Here we look at 13 crystals of space group I-4m2. Their band gaps, as listed below, are results of calculations with rSCAN, performed in GPAW 26.7.0. Before these calculations were made, the structures were relaxed with r2SCAN. We should point out that the mean atomic mass is simply obtained from the formula and was not calculated.

```
crystal     mean atomic mass (u)  band gap (eV)
Sc2AsPO8                   26.98            4.9
BaSrCu4O4                  54.31            1.9
AlB2PN2                    17.93            1.5
Al2CuPSe2                  51.07            1.3
Al2CuAsSe2                 58.40            1.1
Al2BAsP2                   33.61            1.0
GaIn2As2P                  80.03            0.5
WMoN                       97.93            0.0
TaMoN                      96.97            0.0
SiSn                       73.40            0.0
AlIn2PN2                   52.60            0.0
GaIn2As2N                  77.20            0.0
GaIn2SbAs2                 95.16            0.0
```

There is a general tendency for the band gap to be smaller where the mean atomic mass is higher. The trend does not hold for GaIn2As2P and AlIn2PN2. Although the mean atomic mass of GaIn2As2P is higher (80.03 u compared with 52.60 u), its band gap of 0.5 eV is larger than the 0.0 eV of AlIn2PN2.